### Calculated electron affinity, ionisation energy and band gap for films with (110) faces

The following data cover 9 films with (110) faces. For each, the table gives the electron affinity, ionisation energy and band gap, calculated with PBE in VASP.

| crystal | crystal structure | film | electron affinity (eV) | ionisation energy (eV) | band gap (eV) |
|---|---|---|---|---|---|
| MgO(110) | zinc blende | 6.5 Å | 2.737 | 5.55 | 2.818 |
| CsKCl2(110) | – | 9 Å, Cs at the surface | 0.984 | 4.96 | 3.974 |
| SiC(110) | zinc blende | 14.0 Å, H-capped | 3.384 | 5.06 | 1.680 |
| AlN(110) | zinc blende | 6.2 Å | 3.271 | 5.72 | 2.451 |
| VCrO4(110) | Cmcm | 9.3 Å | 4.768 | 4.96 | 0.190 |
| SiGe2Sn(110) | I-42d | 6.3 Å, H-capped | 3.514 | 4.72 | 1.208 |
| KBH4(110) | F-43m | 7.1 Å | 1.337 | 6.34 | 5.002 |
| CsKF2(110) | P4/mmm | 11.7 Å | 0.790 | 5.24 | 4.453 |
| AgBiO2(110) | Pmc2_1 | 10.6 Å | 2.724 | 4.31 | 1.583 |

Broadly, the band gap follows the ionisation energy: a higher ionisation energy mostly goes with a larger band gap. One exception is AlN(110). Its ionisation energy is higher than that of CsKCl2(110) (5.72 eV against 4.96 eV), yet its band gap is smaller (2.451 eV against 3.974 eV). Another case that does not follow the tendency involves VCrO4(110) and AgBiO2(110). With 4.96 eV, the ionisation energy of VCrO4(110) is higher than the 4.31 eV of AgBiO2(110), while the band gap of VCrO4(110) is smaller, 0.190 eV against 1.583 eV. The ionisation energy ranges from 4.31 eV for AgBiO2(110) to 6.34 eV for KBH4(110).